Minimum direct gaps of crystals that contain oxygen

Below are the minimum direct gaps of 13 crystals that contain oxygen. None of these numbers are measured. They come from RPBE calculations done in SIESTA. The atomic positions and cell shapes were taken from a prior PBE relaxation. The mean atomic mass column comes from the chemical formula alone, not from the calculations.

```
crystal     structure  minimum direct gap (eV)  mean atomic mass (u)
LiGeBO4           I-4                    5.043                    22
MgTiO3            R-3                    3.584                    24
CdTiO3            R-3                    3.130                    42
LaTaSi2O8         I-4                    3.121                    42
ScTaO4           P2/c                    3.966                    48
Ca2LaTaO6        I4/m                    3.599                    50
Y4AsClO4         C2/m                    0.530                    53
Ca2TaBiO6        I4/m                    2.618                    57
BaTiSnPbO6   P4_2/mmc                    2.660                    61
MoPbO4         I4_1/a                    2.892                    61
Ba2TiPbO6      P4/mmm                    0.813                    63
ScPb2AsO6        Imm2                    2.497                    63
HfWO5          Pmn2_1                    0.909                    63
```

On the whole, the minimum direct gap goes down as the mean atomic mass goes up: where the mean atomic mass is higher, the minimum direct gap is usually smaller. ScPb2AsO6 goes against this. Its mean atomic mass is higher than that of Y4AsClO4 (63 u against 53 u), yet its minimum direct gap is larger (2.497 eV against 0.530 eV). LaTaSi2O8 and Ca2LaTaO6 break the pattern as well. Although Ca2LaTaO6 has the higher mean atomic mass (50 u, compared with 42 u for LaTaSi2O8), its minimum direct gap of 3.599 eV is larger than the 3.121 eV of LaTaSi2O8.